For 16 crystals of two elements we give the band gap and mean nearest-neighbour distance. All values were computed with rVV10 using the unnamed plane-wave code.

```
crystal  structure  band gap (eV)  mean nearest-neighbour distance (Å)
CaO      rock salt           3.59                                 2.41
VSe2         P-3m1           0.00                                 2.52
B3As            Cm           0.00                                 1.76
Bi2Se        P-3m1           0.00                                 3.07
ThCo2       P6/mmm           0.00                                 2.56
PbCl2         P3m1           2.58                                 2.94
ZrSe2     P6_3/mmc           0.00                                 2.74
NbO2           R3m           0.00                                 2.10
ThTe3       P2_1/m           0.32                                 3.03
GaSe      P6_3/mmc           0.37                                 2.50
PbTe          Cmcm           0.63                                 3.08
Ge2Te3       P-31m           0.00                                 2.68
CoCl3       P3_212           0.94                                 2.27
NiO2        P6_3mc           0.75                                 1.90
SnO      rock salt           0.00                                 2.57
ZnAu     CsCl type           0.00                                 2.78
```

The mean nearest-neighbour distance ranges from 1.76 Å for B3As to 3.08 Å for PbTe. The mean nearest-neighbour distance does not follow the band gap in any evident way in these data.